# Table of minimum direct gaps for crystals that contain bismuth

This table holds calculated minimum direct gaps for 11 crystals that contain bismuth. The method is PBE, and the program is FLEUR MaX-R8.1. The crystal structures were relaxed beforehand with LDA, a different method from the one used here. The mean atomic mass is read off the formula. It is not an output of the calculations.

| crystal | mean atomic mass (u) | minimum direct gap (eV) |
|---|---|---|
| NaBiF4 (R-3m) | 51 | 4.604 |
| LiBiF4 (R-3m) | 49 | 4.356 |
| CsBiF6 (R-3) | 57 | 3.355 |
| LaScAlBiO6 (R3) | 52 | 3.039 |
| Cs2TlBiF6 (Fm-3m) | 79 | 2.496 |
| AgBiF4 (R-3m) | 65 | 2.401 |
| Cs2InBiF6 (Fm-3m) | 70 | 1.543 |
| Rb2LiBiCl6 (P4/mmm) | 60 | 1.479 |
| ScNbCo2Bi2 (R3m) | 112 | 1.150 |
| NaLi2Bi (Heusler) | 61 | 0.786 |
| Al2BiSb (R3m) | 96 | 0.546 |

Crystals with a higher mean atomic mass mostly have a smaller minimum direct gap. Cs2TlBiF6 and Rb2LiBiCl6 go against this. Cs2TlBiF6 has the higher mean atomic mass, 79 u to 60 u, while its minimum direct gap of 2.496 eV is larger than the 1.479 eV of Rb2LiBiCl6.

The minimum direct gap ranges from 0.546 eV for Al2BiSb up to 4.604 eV for NaBiF4. Averaged over the 6 crystals that contain fluorine, the minimum direct gap is 3.126 eV. Over the remaining ones it is 1.400 eV.